Results for crystals that contain molybdenum: density of states near the Fermi level, Fermi velocity, density and volume per atom

The following table holds calculated values of the density of states near the Fermi level, Fermi velocity, density and volume per atom for 10 crystals that contain molybdenum. The calculations were done with WC in SIESTA.

```
crystal,structure,DOS within 0.2 eV of the Fermi level (states/eV per atom),mean Fermi velocity (×10⁵ m/s),density (g/cm³),volume per atom (Å³)
WMoN2,P-3m1,0.4,7.42,12.826,10.0
MoB,Cmcm,0.4,5.81,8.644,10.3
Mo2C,CdI2 type,0.5,6.34,9.126,12.4
MoP,WC type,0.4,6.25,7.357,14.3
Ti2NiMo,P4/mmm,0.9,2.94,7.244,14.3
Ti2CuMo,P4/mmm,1.0,3.24,7.152,14.8
Ti2GaMo,P4/mmm,0.6,3.64,6.990,15.5
AgMo3,Cu3Au type,0.6,6.28,10.566,15.5
TiMo,R-3m,1.2,4.17,7.534,15.8
MoSi2,fluorite,0.8,4.45,5.096,16.5
```

Where the density of states near the Fermi level is higher, the Fermi velocity is mostly lower. Against this tendency, Mo2C has a higher density of states near the Fermi level than MoB (0.5 states/eV per atom against 0.4 states/eV per atom) and still a higher Fermi velocity (6.34 ×10⁵ m/s against 5.81 ×10⁵ m/s).

TiMo and Ti2NiMo also depart from the tendency. Of the two, the higher density of states near the Fermi level belongs to TiMo (1.2 states/eV per atom versus 0.9 states/eV per atom), whereas the Fermi velocity of TiMo, 4.17 ×10⁵ m/s, is higher than the 2.94 ×10⁵ m/s of Ti2NiMo. The mean density of states near the Fermi level is 0.9 states/eV per atom among the 4 crystals that contain titanium and 0.5 states/eV per atom among the others.